Below are 12 crystals that contain lanthanum with their volume per atom and maximum atomic spin moment, calculated with PBE using VASP 6.6.1. Mean atomic masses were taken from the formulas rather than calculated.

```
crystal       structure  volume per atom (Å³)  mean atomic mass (u)  max. spin moment of an atom (μB)
La2In6FeSn2      P4/mmm                 25.71                   115                               2.2
LaCo3Rh3Sn4       P-6m2                 18.00                   100                               0.5
LaNiGe           P2_1/c                 20.79                    90                               0.0
LaCrGa4            Pmma                 19.36                    78                               2.2
La6Fe6As12P5       Fmm2                 20.28                    77                               1.6
La2Ni5Cu5          Pmmm                 15.02                    74                               0.0
LaIn2Fe9         P4/mbm                 15.15                    73                               2.5
LaCo4Ni6Ge2      P4/nmm                 13.01                    67                               1.6
LaCoPO           P4/nmm                 16.46                    61                               0.5
La2CrC4            Ibam                 15.40                    54                               0.8
RbLaRu2O6        P4/mmm                 12.60                    52                               0.3
LiLa2RuO6        P2_1/c                 12.62                    48                               1.9
```

The volume per atom mostly goes up with the mean atomic mass. La2Ni5Cu5 and LaCoPO run the other way. The mean atomic mass of La2Ni5Cu5, at 74 u, is higher than the 61 u of LaCoPO, yet the volume per atom of La2Ni5Cu5 is smaller, at 15.02 Å³ against 16.46 Å³. In the table, 3 crystals contain iron. Their mean volume per atom is 20.38 Å³, compared with 15.92 Å³ for the rest.